Comparing density, formation energy and maximum atomic spin moment across crystals that contain iron

Here we have calculated the density, formation energy and maximum atomic spin moment for 11 crystals that contain iron, using PBEsol as the method and the unnamed code as the program, and collected the results in a table.

```
crystal        structure  density (g/cm³)  formation energy (eV/atom)  max. spin moment of an atom (μB)
Fe3Ag4Pd3Pt2        P2/m           12.270                      0.0840                              3.21
Mn2Fe2CoNiPt2         Pc           12.050                      0.0925                              2.83
Fe5Ni4Pt          P4/mmm           10.341                     -0.0516                              2.64
Fe2CoRu           P4/mmm            9.610                      0.1234                              2.57
Fe2CoSn            F-43m            9.408                      0.0014                              2.73
FeCoNi              Imm2            8.998                      0.0146                              2.50
MnFe4Co3           Im-3m            8.589                      0.0283                              2.57
Fe2Ni2N           P4/mmm            7.955                     -0.0894                              2.14
La4MnFe3Si4        I-42m            6.381                     -0.5929                              1.43
NbFeO4              Cmmm            5.391                     -2.0561                              3.64
Ba2Al3FeO8            P3            4.248                     -2.7289                              3.61
```

If we sort the table by maximum atomic spin moment, NbFeO4 comes out on top with 3.64 μB, and La4MnFe3Si4 sits at the bottom with 1.43 μB. It is worth checking whether the formation energy and the maximum atomic spin moment are related, but in this table there is no clear connection between them. Averaged over the 3 crystals that contain manganese, the maximum atomic spin moment is 2.28 μB. For all the other crystals, the average is 2.88 μB.

Calculations like these cannot tell us whether every one of these crystals can actually be made, and some of them exist only on paper.